Overview of outward shift of the neighbours and maximum shift of a host atom in point defects in crystals that contain carbon

For 11 point defects in crystals that contain carbon, the table gives the outward shift of the neighbours and maximum shift of a host atom calculated with PBE in VASP.

```
crystal  crystal structure                                                      defect  mean outward shift of neighbours (Å)  max. shift of a host atom (Å)
Na2CO3                C2/m                                 C vacancy, cell of 35 atoms                                 −0.34                          0.899
W2C                   Pbcn                                 C vacancy, cell of 23 atoms                                 −0.06                          0.063
LaRu3C2             P6/mmm                         Ru-on-La antisite, cell of 36 atoms                                 −0.05                          0.219
Si4SnC5               Imm2         C vacancy (next to 2 Si and 2 Sn), cell of 29 atoms                                 −0.03                          0.207
HfSiC2                 R3m         C vacancy (next to 3 Hf and 1 Si), cell of 27 atoms                                 −0.02                          0.216
TaNb2C3               Immm                         Ta-on-Nb antisite, cell of 30 atoms                                 −0.01                          0.014
VSbC2                  R3m                          V-on-Sb antisite, cell of 28 atoms                                  0.02                          0.239
SiSnC2                P3m1                  C vacancy (next to 4 Si), cell of 31 atoms                                  0.06                          0.195
TiTaC2                Pmm2         C vacancy (next to 2 Ta and 4 Ti), cell of 31 atoms                                  0.13                          0.168
TiSiC2              P6_3mc  Si-on-C antisite (next to 3 Si and 1 Ti), cell of 32 atoms                                  0.28                          0.726
In2TeC                 R3m                  In vacancy (3-fold site), cell of 27 atoms                                  0.54                          0.543
```

With 0.54 Å, the In vacancy in In2TeC has the largest outward shift of the neighbours listed, while the C vacancy in Na2CO3 has the smallest at −0.34 Å. In these data, maximum shift of a host atom and outward shift of the neighbours do not appear to be related in any clear way.